Summary of defect formation energy, outward shift of the neighbours and maximum shift of a host atom across point defects in crystals that contain tellurium

Calculated defect formation energy, outward shift of the neighbours and maximum shift of a host atom for 17 point defects in crystals that contain tellurium are tabulated here. Method: PET-OMat-S, program: UPET.

```
crystal      crystal structure                                                                               defect  defect formation energy (eV)  mean outward shift of neighbours (Å)  max. shift of a host atom (Å)
Zn4CdTe4Se                 R3m                                           Te vacancy (site 2 of 4), cell of 29 atoms                         1.757                                −0.378                           0.70
GaInTeSe                     –                                                  Te vacancy, sheet, cell of 35 atoms                         1.077                                −0.356                           0.45
MgZn2CdTe4               P-4m2                                 Te vacancy (next to 2 Mg and 2 Zn), cell of 31 atoms                         3.058                                −0.232                           1.24
BiSbTe3                      –                          Te vacancy (next to 3 Bi and 3 Sb), sheet, cell of 19 atoms                         1.795                                −0.143                           0.51
Ge2SnTe2Se                P3m1                                                  Ge-on-Se antisite, cell of 24 atoms                         1.719                                −0.110                           0.12
MgZn2Te3                 P-4m2                                           Zn vacancy (site 2 of 2), cell of 23 atoms                         2.312                                −0.099                           0.12
FePTe3                       –                                            P-on-Te antisite, sheet, cell of 30 atoms                        −0.059                                −0.098                           0.24
Zn3TeSeS                  P3m1                                                   S-on-Se antisite, cell of 24 atoms                        −0.101                                −0.082                           0.12
Pb4Te2SeS                 Pmm2                                                   S-on-Se antisite, cell of 32 atoms                         0.112                                −0.051                           0.08
Sb2TeSeS                     –                                                  Se vacancy, sheet, cell of 34 atoms                         1.349                                −0.035                           0.47
Hf3Te2Se2S2                  –                     Hf vacancy (next to 1 S, 3 Se and 2 Te), sheet, cell of 26 atoms                         5.480                                −0.021                           0.45
SnPb4TeSe4                 R3m                                    Sn-on-Se antisite (site 4 of 4), cell of 30 atoms                         2.111                                −0.002                           0.12
TiCdNiTe4                    –                   Cd-on-Te antisite (next to 3 Ni and 3 Ti), sheet, cell of 28 atoms                         1.121                                 0.053                           0.15
BiSb3Te3Se3                  –                   Se-on-Sb antisite (next to 3 Se and 3 Te), sheet, cell of 20 atoms                         1.109                                 0.122                           0.94
ZrMoTe8                   P422                                                  Te-on-Mo antisite, cell of 40 atoms                         2.116                                 0.229                           0.26
NiTe2                CdI2 type                                                  Te-on-Ni antisite, cell of 27 atoms                         2.540                                 0.299                           0.30
BaTiTe2H2                 Pmm2  H vacancy (2-fold site), +0.75% biaxial strain in the (100) plane, cell of 23 atoms                        −0.324                                 0.318                           0.32
```

No clear link between the maximum shift of a host atom and the outward shift of the neighbours is visible here. The mean outward shift of the neighbours is −0.198 Å among the 4 crystals that contain zinc and 0.016 Å among the rest. Of all entries, the H vacancy in BaTiTe2H2 has the largest outward shift of the neighbours at 0.318 Å, while the Te vacancy in Zn4CdTe4Se has the smallest at −0.378 Å. All defects are taken as neutral. Energies refer to exchange of atoms with the pure elements.